### Results for films with (010) faces that contain nitrogen: work function and surface energy

Calculations with PBE in VASP give the work function and surface energy for each of the 13 films with (010) faces that contain nitrogen in the table.

| crystal | crystal structure | film | work function (eV) | surface energy (J/m²) |
|---|---|---|---|---|
| Zr2HfN3(010) | Pmmn | 4.6 Å | 2.678 | 1.437 |
| Zr2HfCN2(010) | Imm2 | 9.2 Å | 2.460 | 1.440 |
| Hf2TiN3(010) | Immm | 8.9 Å | 2.291 | 1.463 |
| Zr3TiN2(010) | Amm2 | 15.4 Å | 3.353 | 2.133 |
| VW2N3(010) | Amm2 | 4.3 Å | 4.253 | 2.318 |
| HfNbN2(010) | C2/m | 6.1 Å | 3.893 | 2.333 |
| Hf2Ti2CN(010) | Cmmm | 3.8 Å | 3.636 | 2.374 |
| Nb2WCN2(010) | Amm2 | 17.7 Å | 3.834 | 2.936 |
| Ta3CN2(010) | Amm2 | 13.8 Å | 4.420 | 3.036 |
| Ta2Nb3N5(010) | Amm2 | 7.4 Å | 4.463 | 3.041 |
| InAlN2(010) | Pmn2_1 | 17.7 Å | 4.970 | 3.122 |
| Ta2VCN2(010) | Amm2 | 13.6 Å | 4.264 | 3.253 |
| Hf2CN(010) | C2/m | 4.9 Å | 3.526 | 3.378 |

With 4.970 eV, the work function of InAlN2(010) is the largest in the table. The work function of Hf2TiN3(010), 2.291 eV, is the smallest. The work function mostly follows the surface energy: crystals with a higher surface energy generally show a larger work function. Not every pair follows the tendency. Hf2CN(010) has the higher surface energy (3.378 J/m², compared with 2.318 J/m² for VW2N3(010)), yet its work function is smaller (3.526 eV, compared with 4.253 eV).